We calculate the ionisation energy, electron affinity and band gap of 10 films that contain nitrogen with r2SCAN, using VASP 6.6.1, and collect the values in the table below.

\begin{tabular}{lrrrrr}
\hline
crystal & crystal structure & film & ionisation energy (eV) & electron affinity (eV) & band gap (eV) \\
\hline
AlN(10-10) & wurtzite & 16.2 Å & 5.8 & 2.6 & 3.3 \\
Si3As3N(0001) & P6\_3/m & 9.6 Å & 5.4 & 4.1 & 1.3 \\
ScAl5N6(010) & C2/m & 13.2 Å & 4.8 & 3.5 & 1.3 \\
YCN(010) & C2/m & 3.7 Å & 4.3 & 4.1 & 0.2 \\
Sc2InN3(010) & Immm & 9.2 Å & 4.2 & 2.6 & 1.6 \\
ScAlN2(110) & P4/mmm & 10.7 Å & 3.7 & 2.0 & 1.7 \\
Sc3AlN4(11-20) & R-3m & 4.6 Å & 3.5 & 3.2 & 0.3 \\
YSc2N3(001) & Cmcm & 4.7 Å & 3.2 & 2.1 & 1.1 \\
YScInN3(100) & C2/m & 14.7 Å & 3.2 & 2.3 & 0.9 \\
AcN(10-10) & wurtzite & 14.7 Å & 1.8 & 1.6 & 0.2 \\
\hline
\end{tabular}

Crystals with a larger electron affinity mostly have a higher ionisation energy as well. Counter to this tendency, the ionisation energy of YCN(010) (4.3 eV) is lower than that of AlN(10-10) (5.8 eV), even though the electron affinity of YCN(010) is larger (4.1 eV vs 2.6 eV).